This data set lists the distance to the site's neighbours and maximum gap near the Fermi level of 16 point defects in crystals that contain zinc. All values were calculated with r2SCAN in VASP 6.6.1.

| crystal | crystal structure | defect | mean distance to neighbours (Å) | max. gap near the Fermi level (eV) |
|---|---|---|---|---|
| ZnS | zinc blende | Cl-doped, cell of 32 atoms | 2.570 | 2.57 |
| Zn2CdS3 | P3m1 | Al-doped, cell of 24 atoms | 2.276 | 2.24 |
| Mg7ZnO8 | P2/m | F-doped, cell of 32 atoms | 2.216 | 4.06 |
| Zn3SeS2 | R3m | 25% Cl | 2.658 | 0.66 |
| MgZnSi2As4 | I-4 | 25% Ga | 2.436 | 1.44 |
| Zn5CdSe3S3 | P3m1 | 20% Ga | 2.438 | 0.38 |
| Mg3ZnO4 | Pm-3m | Li-doped, cell of 32 atoms | 2.137 | 4.13 |
| ZnO | R3m | 6.25% N | 1.937 | 0.98 |
| Zn5CdTe6 | Cm | 20% Li | 2.699 | 1.63 |
| Zn3CdHg2S6 | P3m1 | B-doped, cell of 36 atoms | 2.007 | 0.39 |
| ZnGeO3 | R3c | 25% Bi | 2.309 | 1.55 |
| ZnCdTe2 | P3m1 | Ga-doped, cell of 36 atoms | 2.819 | 0.72 |
| Cu2ZnSnSe4 | I-4 | Cr-doped, cell of 32 atoms | 2.531 | 0.31 |
| Mg3Zn2CdO6 | P3m1 | In-doped, cell of 36 atoms | 2.110 | 0.76 |
| ZnSe | wurtzite | Pt-doped, cell of 36 atoms | 2.503 | 0.68 |
| Zn2SeS | P-4m2 | Al-doped, cell of 32 atoms | 2.297 | 2.10 |

At 4.13 eV, the maximum gap near the Fermi level of Li-doped Mg3ZnO4 is the largest in the table, whereas that of Cr-doped Cu2ZnSnSe4, at 0.31 eV, is the smallest. The maximum gap near the Fermi level of a crystal here gives little indication of its distance to the site's neighbours.